**Log entry, crystals of three elements: net spin moments per atom**

Below are calculated net spin moments per atom for 10 crystals of three elements. The method throughout is r2SCAN, and the code is GPAW 26.7.0. Keep in mind that the geometries were taken from a rev-vdW-DF2 relaxation done beforehand. No calculation is needed for the mean atomic mass: it follows from the chemical formula.

| crystal | structure | mean atomic mass (u) | net moment per atom (μB) |
|---|---|---|---|
| NiPS3 | C2/m | 37.17 | 0.000 |
| MnSnCl6 | R3 | 48.29 | 0.625 |
| MnCdCl4 | C2/m | 51.52 | 0.833 |
| MnSeS | P2/m | 55.32 | 1.003 |
| MnFeSe2 | P-4m2 | 67.18 | 0.996 |
| VMoSe4 | P-6m2 | 77.13 | 0.164 |
| TiIrBr6 | C2/c | 89.94 | 0.125 |
| VWSe4 | P-6m2 | 91.78 | 0.163 |
| ReSnSe4 | P2/m | 103.47 | 0.233 |
| ReMoTe4 | P-6m2 | 132.09 | 0.152 |

Knowing the mean atomic mass of a crystal here does not tell you much about its net spin moment per atom. Averaged over the 4 crystals that contain manganese, the net spin moment per atom is 0.864 μB, compared with 0.140 μB for the remaining ones. No crystal in the table has a net spin moment per atom above that of MnSeS (1.003 μB) or below that of NiPS3 (0.000 μB).